Lattice parameter c and formation energy of crystals of the NiAs type

This memo covers 9 crystals of the NiAs type. Their lattice parameter c and formation energy come from r2SCAN+D3(BJ) calculations run in GPAW and are given in the table that follows.

| crystal | c (Å) | formation energy (eV/atom) |
|---|---|---|
| CdSe | 6.618 | -0.6257 |
| GaSe | 6.661 | -0.4125 |
| GaN | 5.041 | -0.1296 |
| ZnSe | 6.088 | -0.5239 |
| MgSe | 6.378 | -1.4834 |
| GeC | 5.161 | 1.3326 |
| GaTe | 7.036 | -0.2420 |
| BeTe | 5.987 | 0.0915 |
| AsS | 7.098 | 0.2922 |

There is no clear connection here between lattice parameter c and formation energy. The highest formation energy in the table belongs to GeC, and the lowest formation energy belongs to MgSe. Group the rows into the 4 crystals that contain selenium and the rest. The first group has a mean formation energy of -0.7614 eV/atom, the second a mean of 0.2689 eV/atom.